For 6 films that contain germanium, the table gives the electron affinity and minimum direct gap as calculated with PBEsol in VASP. Before these calculations, the crystal structures had been relaxed with r2SCAN.

\begin{tabular}{lrrrr}
\hline
crystal & crystal structure & film & electron affinity (eV) & minimum direct gap (eV) \\
\hline
Ge2SnTe2Se(11-20) & P3m1 & 4.2 Å & 4.0 & 1.04 \\
CsGeCl3(11-20) & R3m & 7.7 Å & 2.7 & 3.11 \\
HfGeO4(100) & Cmmm & 6.5 Å & 6.3 & 1.76 \\
Si2GeSn(11-20) & P3m1 & 6.2 Å, H-capped & 3.3 & 2.31 \\
SiGe(110) & zinc blende & 21.8 Å, H-capped & 3.7 & 0.68 \\
SiGeO4(001) & P2/c & 9.3 Å & 4.0 & 3.41 \\
\hline
\end{tabular}

Of all entries, HfGeO4(100) has the largest electron affinity (6.3 eV) and CsGeCl3(11-20) the smallest electron affinity (2.7 eV). Across these crystals, electron affinity and minimum direct gap do not follow each other in any clear way.